Gap between filled and empty levels and substitution energy for a set of tin-doped crystals that contain germanium

Each row is one of 10 tin-doped crystals that contain germanium. The columns give the gap between filled and empty levels and substitution energy. These are calculated values, obtained with PBE in VASP.

\begin{tabular}{lrrrr}
\hline
crystal & crystal structure & defect & gap between filled and empty levels (eV) & substitution energy (eV) \\
\hline
AlCuGe2P4 & I-4 & Sn-doped, cell of 32 atoms & 0.00 & 1.86 \\
AlGaGeO5 & Pc & Sn-doped, cell of 32 atoms & 0.00 & 2.31 \\
GeSb4Te4 & P-3m1 & Sn-doped, cell of 36 atoms & 0.00 & -0.59 \\
Si2Ge & Cm & Sn-doped, cell of 24 atoms & 0.29 & 0.53 \\
Si3Ge4 & R3m & Sn-doped, cell of 42 atoms & 0.39 & 0.37 \\
Si7Ge3 & C2 & Sn-doped, cell of 30 atoms & 0.61 & 0.46 \\
Si5Ge3C2 & C2 & Sn-doped, cell of 30 atoms & 0.62 & 0.49 \\
Ge3N4 & I-43d & Sn-doped, cell of 28 atoms & 1.32 & 0.99 \\
GeC7 & P-43m & Sn-doped, cell of 64 atoms & 2.24 & 5.19 \\
SiGeO4 & P-42\_1m & Sn-doped, cell of 24 atoms & 2.34 & 0.84 \\
\hline
\end{tabular}

Knowing the gap between filled and empty levels of a crystal here does not help predict its substitution energy. The defects are neutral. Their energies are for atoms exchanged with the pure elements.